# Table of formation energy and mean nearest-neighbour distance: crystals of space group P-6m2 that contain selenium

For this table we calculated the formation energy and mean nearest-neighbour distance of 12 crystals of space group P-6m2 that contain selenium, using PBE as implemented in the unnamed plane-wave code. Unlike the other columns, the mean atomic mass is worked out from the formula alone.

| crystal | mean atomic mass (u) | formation energy (eV/atom) | mean nearest-neighbour distance (Å) |
|---|---|---|---|
| Pb6TeSe4S | 143.2 | −0.4571 | 3.03 |
| La2BeSb2Se | 101.6 | −0.6620 | 2.73 |
| Ni2TeSe | 81.0 | −0.1831 | 2.57 |
| Nb2SeS | 74.2 | −0.7661 | 2.55 |
| CoCu2Se3 | 70.5 | −0.0360 | 2.36 |
| NiCu2Se3 | 70.4 | −0.0882 | 2.36 |
| FeCu2Se3 | 70.0 | −0.0263 | 2.39 |
| Mg2TeSe | 63.8 | −0.9972 | 2.86 |
| Co2SeS | 57.2 | −0.1765 | 2.37 |
| Ni2SeS | 57.1 | −0.2373 | 2.43 |
| Cu2SeO | 55.5 | −0.0677 | 2.30 |
| Ti2SeS | 51.7 | −1.2619 | 2.52 |

As a rule of thumb for this set, the higher the formation energy, the smaller the mean nearest-neighbour distance, with some exceptions. One exception is Pb6TeSe4S. Its formation energy is higher than that of Ti2SeS (−0.4571 eV/atom against −1.2619 eV/atom), yet its mean nearest-neighbour distance is larger (3.03 Å against 2.52 Å). Of all entries, Cu2SeO has the smallest mean nearest-neighbour distance and Pb6TeSe4S the largest, at 2.30 Å and 3.03 Å respectively.